Table of gap between filled and empty levels and maximum atomic spin moment for point defects in crystals that contain oxygen

Using GPAW 26.7.0 at the PBEsol+D3 level, the gap between filled and empty levels and maximum atomic spin moment were obtained for 8 point defects in crystals that contain oxygen. They are listed below. All structures were first relaxed using PBEsol.

```
crystal     crystal structure                                            defect  gap between filled and empty levels (eV)  max. spin moment of an atom (μB)
CsIO3                     R3m  25% Si, −1.6% biaxial strain in the (0001) plane                                      0.00                              0.10
ZnGa2O4                spinel                      Zn vacancy, cell of 27 atoms                                      0.00                              0.27
GaAgO2                   R-3m                  O interstitial, cell of 29 atoms                                      0.09                              0.41
In2Cd3SnO8                 Cm                        Hg-doped, cell of 28 atoms                                      0.00                              0.17
SiGeO4                 C222_1                      Si vacancy, cell of 23 atoms                                      1.23                              0.60
SiO2                   P3_121                      Si vacancy, cell of 26 atoms                                      0.21                              0.61
Si3GeO8                   P-4                         B-doped, cell of 24 atoms                                      0.26                              0.27
BaSb2O6                 P-31m                      Sb vacancy, cell of 26 atoms                                      0.31                              0.42
```

There is a general tendency for the maximum atomic spin moment to increase with the gap between filled and empty levels. The Sb vacancy in BaSb2O6 and the Si vacancy in SiO2 go against this: the Sb vacancy in BaSb2O6 has the larger gap between filled and empty levels (0.31 eV against 0.21 eV), yet its maximum atomic spin moment is smaller (0.42 μB against 0.61 μB). Of all the entries, the Si vacancy in SiO2 has the largest maximum atomic spin moment, at 0.61 μB. The smallest is that of CsIO3 with 25% Si, at 0.10 μB.